Data for crystals that contain zirconium: formation energy, density and minimum optical phonon frequency

The table lists the formation energy, density and minimum optical phonon frequency of 7 crystals that contain zirconium, calculated with vdW-DF-C09 in SIESTA.

| crystal | structure | formation energy (eV/atom) | density (g/cm³) | min. optical phonon at Γ (cm⁻¹) |
|---|---|---|---|---|
| ZrHfW2Mo2 | Imm2 | −0.13 | 12.8 | 131.54 |
| YZrHf2 | P-6m2 | 0.08 | 9.5 | 50.76 |
| ZrHfPb2O6 | P4mm | −2.78 | 9.1 | −104.70 |
| Zr3Ti3Hg2 | R32 | −0.38 | 9.0 | 90.31 |
| Zr3HfN4 | Cmmm | −2.26 | 8.9 | 138.30 |
| ZrHfB2 | P4/mmm | −0.51 | 8.5 | 142.03 |
| ZrSnPb2O6 | P4mm | −2.15 | 8.4 | −114.46 |

No clear relation between minimum optical phonon frequency and formation energy appears in this table. No crystal in the table exceeds ZrHfB2 in minimum optical phonon frequency (142.03 cm⁻¹), and none falls below ZrSnPb2O6 (−114.46 cm⁻¹).

The table reports imaginary phonon frequencies as negative values. A structure with at least one imaginary frequency is not stable in this form.